## Crystals of three elements and their calculated effective electron mass, effective hole mass and volume per atom

Listed here are 14 crystals of three elements together with their effective electron mass, effective hole mass and volume per atom, which were computed with r2SCAN using VASP 6.6.1. The mean atomic mass needs no calculation of the crystal and is obtained from the formula alone.

```
crystal           mean atomic mass (u)  electron mass (mₑ)  hole mass (mₑ)  volume per atom (Å³)
BaPdTe (I4_1md)                    124                0.15            0.26                29.587
BiSeBr (Pnma)                      123                0.35            1.41                31.986
Cd5Se2S3 (Cm)                       82                0.12            0.32                26.779
Hf2Sb2O7 (Fd-3m)                    65                0.49            1.78                13.294
Sr3SiS (Imma)                       65                0.25            1.30                34.287
Si4Ge5Sn (Imm2)                     59                0.26            0.15                22.582
Y4InN5 (R-3m)                       54                0.36            0.48                14.242
Zn5SeS4 (Imm2)                      53                0.18            0.42                20.146
B3SbAs2 (Imm2)                      51                0.29            0.22                15.105
GaAsO3 (R3m)                        39                0.37            1.62                12.498
ZrGeO4 (Pmmm)                       38                0.31            2.07                11.277
CaZn3O4 (R3m)                       38                0.25            1.08                13.158
B4SbP3 (I-42m)                      32                0.30            0.26                13.017
Al2CO (R-3m)                        20                0.31            0.62                 9.873
```

In general, a larger volume per atom goes along with a higher mean atomic mass in this set. This is not without exceptions. Zn5SeS4, whose volume per atom of 20.146 Å³ is larger than that of Hf2Sb2O7 (13.294 Å³), has a mean atomic mass of 53 u, which is lower than the 65 u of Hf2Sb2O7. The comparison of Sr3SiS with BaPdTe yields an exception too, because the volume per atom of Sr3SiS is larger (34.287 Å³ against 29.587 Å³) and yet its mean atomic mass is lower, 65 u as opposed to 124 u for BaPdTe. At one end of the range stands Sr3SiS, whose volume per atom of 34.287 Å³ is the largest in the table, and at the other end Al2CO, with 9.873 Å³.